# Calculated density of states near the Fermi level and work function for films with (100) faces

We have now calculated the density of states near the Fermi level and work function for 17 films with (100) faces, using LDA in VASP 6.6.1, and the results are collected in the table. Before these calculations, we relaxed all structures with PBE.

```
crystal,crystal structure,film,DOS within 0.2 eV of the Fermi level (states/eV per atom),work function (eV)
Co3Ni2Si10(100),C2/m,11.0 Å,0.4,5.1
AlSb(100),I-4m2,13.7 Å,0.4,4.3
NiCu5(100),C2/m,11.4 Å,0.4,4.8
Al4CuRh(100),I422,12.1 Å,0.4,4.4
RuMoN2(100),Pnnm,7.4 Å,0.5,5.1
NiSi(100),Pnma,7.8 Å,0.6,5.1
WSiGe(100),I4mm,9.9 Å,0.6,5.1
TaSiAs(100),P4/nmm,7.0 Å,0.6,4.8
LaNi2SiSn(100),I4mm,8.5 Å,0.7,4.1
TaNi3(100),Pmmn,8.5 Å,0.7,5.1
TiSi2(100),Fddd,6.0 Å,0.7,4.2
TiAl4(100),C2/m,7.2 Å,0.8,4.6
MoSiGe(100),I4mm,6.6 Å,0.8,4.9
IrO2(100),rutile,11.3 Å,0.8,6.5
SrSc2HfGe2(100),I4mm,8.5 Å,1.1,2.8
TiMo(100),Cmmm,9.5 Å,1.3,3.9
NiPt(100),–,"9 Å, Pt at the surface",1.9,5.8
```

At the top end of the work function column is IrO2(100) (6.5 eV), and at the bottom end is SrSc2HfGe2(100) (2.8 eV). Across these crystals, the density of states near the Fermi level does not follow the work function in any obvious direction.